For 13 crystals of space group P4/mmm, mean nearest-neighbour distance and density were calculated with MS2, using VASP.

| crystal | mean nearest-neighbour distance (Å) | density (g/cm³) |
|---|---|---|
| Ge2TeS | 2.84 | 5.5 |
| TiAl | 2.80 | 3.9 |
| MnPt | 2.69 | 14.6 |
| MnPd | 2.69 | 9.3 |
| TiTaRu2 | 2.66 | 12.1 |
| Ta2AlRu3 | 2.66 | 13.0 |
| TiRu2W | 2.63 | 12.6 |
| MnAl | 2.56 | 5.4 |
| SrHf2PbO6 | 2.22 | 9.0 |
| HfVCN | 2.15 | 10.1 |
| ScTaSn2O6 | 2.13 | 7.0 |
| TaAlPb2O6 | 2.08 | 9.8 |
| TaAlSn2O6 | 2.06 | 7.6 |

Sorting by the density leaves the mean nearest-neighbour distance without a clear pattern.

These results say nothing about whether every listed crystal can be made, and some have never existed outside of paper.